Here we look at 9 films with (11-20) faces. Their band gap, electron affinity and ionisation energy were calculated with PBE0@PBE in GPAW and are given in the table. The calculations start from structures that had already been relaxed with PBEsol.

```
crystal           crystal structure    film  band gap (eV)  electron affinity (eV)  ionisation energy (eV)
GaInS3(11-20)                   R3c  12.7 Å            3.2                   4.526                    7.68
Zn2SeS(11-20)                   R3m   5.8 Å            3.9                   3.061                    6.94
ZnHgSeS(11-20)                  R3m   6.1 Å            2.9                   3.732                    6.67
MgZnTe2(11-20)                  R3m   4.4 Å            4.1                   2.430                    6.56
AlGa2AsP2(11-20)               P3m1   7.8 Å            2.5                   3.640                    6.13
SnPbSeS(11-20)                  R3m   4.2 Å            2.6                   2.878                    5.45
AlBAs2(11-20)                   R3m   5.5 Å            1.6                   3.410                    5.01
ZrSiC2(11-20)                P6_3mc   8.2 Å            2.3                   2.053                    4.38
K4ZnAs2(11-20)                 R-3m   5.7 Å            1.7                   1.180                    2.91
```

Crystals with a higher ionisation energy mostly have a larger electron affinity as well. The tendency does not hold everywhere. Compare MgZnTe2(11-20) and AlBAs2(11-20): the ionisation energy is 6.56 eV for MgZnTe2(11-20) and 5.01 eV for AlBAs2(11-20), while the electron affinity is 2.430 eV for MgZnTe2(11-20) and 3.410 eV for AlBAs2(11-20), so the electron affinity of MgZnTe2(11-20) is smaller.